## How sheets that contain iodine differ in electron affinity and ionisation energy

Calculations with LDA in CP2K give the electron affinity and ionisation energy of 7 sheets that contain iodine, collected in the table below. The atoms sit where a prior relaxation with PBE+D3(BJ) placed them.

| crystal | form | electron affinity (eV) | ionisation energy (eV) |
|---|---|---|---|
| Y2GeI2 | 2 layers | 4.7 | 4.7 |
| NiI2 | single layer | 5.1 | 5.3 |
| CrI3 | single layer | 4.8 | 5.9 |
| NaGeI3 | 2 layers | 3.7 | 6.2 |
| MgCdI4 | 4 layers | 4.3 | 6.5 |
| PbI2 | single layer | 4.1 | 6.6 |
| CaMg2I6 | 2 layers | 3.3 | 6.8 |

By and large, the larger the electron affinity, the lower the ionisation energy. Not every pair fits. With an electron affinity of 5.1 eV, NiI2 is ahead of Y2GeI2 at 4.7 eV, but its ionisation energy of 5.3 eV is higher than the 4.7 eV of Y2GeI2. Looking at electron affinity alone, NiI2 leads with 5.1 eV, and CaMg2I6 trails with 3.3 eV.